Calculated density, formation energy and volume per atom of crystals of space group Cm that contain nitrogen

For 16 crystals of space group Cm that contain nitrogen, the density, formation energy and volume per atom were calculated with SevenNet-l3i5+D3(BJ) in SevenNet 0.13.0. The values are collected in the following table. The mean atomic mass follows from the chemical formula, so it does not depend on the calculations.

| crystal | density (g/cm³) | formation energy (eV/atom) | mean atomic mass (u) | volume per atom (Å³) |
|---|---|---|---|---|
| Hf3Ti3N4O6 | 6.787 | −2.59 | 51.9 | 12.708 |
| ZrHf3N4Cl4 | 6.729 | −1.99 | 68.7 | 16.955 |
| SiGe2Sn3N8 | 6.638 | −0.14 | 45.8 | 11.462 |
| GaIn2N3 | 6.612 | −0.18 | 56.9 | 14.290 |
| Si2GeSn3N8 | 6.335 | −0.23 | 42.6 | 11.177 |
| AlGa2In3N6 | 6.171 | −0.42 | 49.6 | 13.340 |
| Sc3AlIn2N6 | 5.792 | −1.16 | 39.6 | 11.361 |
| Ga3AlN4 | 5.409 | −0.84 | 36.5 | 11.212 |
| Al4GaIn3N8 | 5.293 | −0.75 | 39.6 | 12.436 |
| Sc3AlInN5 | 5.240 | −1.45 | 34.7 | 10.987 |
| Al2GaInN4 | 5.139 | −0.86 | 36.8 | 11.896 |
| Y3AlGa2N6 | 5.011 | −1.12 | 43.1 | 14.281 |
| Y2Sc3AlN6 | 4.909 | −1.78 | 35.3 | 11.945 |
| Al2GaB3N6 | 3.779 | −0.87 | 20.0 | 8.793 |
| SiGeN2O | 3.763 | −1.13 | 28.9 | 12.774 |
| ScAl3N4 | 3.340 | −1.53 | 22.7 | 11.305 |

- The table shows a tendency for the density to be higher in crystals whose mean atomic mass is higher.
- One counterexample is Y3AlGa2N6, whose mean atomic mass of 43.1 u is higher than that of Ga3AlN4 (36.5 u). Its density of 5.011 g/cm³ is nevertheless lower than the 5.409 g/cm³ found for Ga3AlN4.
- Density equals mean atomic mass over volume per atom, so the larger volume per atom of Y3AlGa2N6, 14.281 Å³ against 11.212 Å³ for Ga3AlN4, makes it the less dense crystal despite its heavier atoms.
- With 6.787 g/cm³, the density of Hf3Ti3N4O6 is the highest in the table. That of ScAl3N4, 3.340 g/cm³, is the lowest.